The mean nearest-neighbour distance, surface energy and work function shown below were not measured but calculated, with PBEsol in the unnamed plane-wave code, for 16 films with (11-20) faces.

```
crystal           crystal structure    film  mean nearest-neighbour distance (Å)  surface energy (J/m²)  work function (eV)
TiV3Al2C2(11-20)               P3m1   4.4 Å                                 2.12                  2.880               3.968
LaAlSi2(11-20)                P-3m1   6.2 Å                                 2.59                  1.065               3.880
ScP(11-20)                 P6_3/mmc   7.4 Å                                 2.54                  1.505               4.227
LaLu(11-20)                 WC type   5.3 Å                                 3.33                  1.004               2.910
PtTeSe(11-20)                  P3m1   9.8 Å                                 2.50                  0.947               4.758
Hf4BiAsP2(11-20)              P-6m2   3.7 Å                                 2.58                  1.318               4.583
TiNbCN(11-20)                   R3m   7.7 Å                                 2.06                  3.219               3.564
TiB2(11-20)                  P6/mmm   9.1 Å                                 1.92                  4.432               4.640
Si9C(11-20)                     R3m   5.5 Å                                 2.21                  1.143               5.007
TaPbSe2(11-20)                P-6m2   3.4 Å                                 2.64                  0.897               4.490
LiOsO3(11-20)                  R-3c   5.1 Å                                 1.87                  1.388               5.079
Hf3N2(11-20)                   R-3m   6.4 Å                                 2.12                  2.703               3.247
TiCrC2(11-20)                  R-3m   7.3 Å                                 1.96                  3.139               4.442
HfTiCN(11-20)                   R3m   6.3 Å                                 2.03                  3.345               3.489
TiNbAlC(11-20)                P-6m2   4.6 Å                                 2.22                  2.773               3.773
SnPb2Se3(11-20)               P-3m1  10.7 Å                                 2.89                  0.486               4.288
```

In most cases, the crystal with the larger mean nearest-neighbour distance of a pair is also the one whose surface energy is lower, so one property tends to fall as the other rises. Not every pair follows the trend, however. TiV3Al2C2(11-20) has a larger mean nearest-neighbour distance than LiOsO3(11-20), with 2.12 Å compared with 1.87 Å, but its surface energy of 2.880 J/m² is higher than the 1.388 J/m² of LiOsO3(11-20). Reading down the column, we find that the mean nearest-neighbour distance is largest for LaLu(11-20), at 3.33 Å, and smallest for LiOsO3(11-20), at 1.87 Å.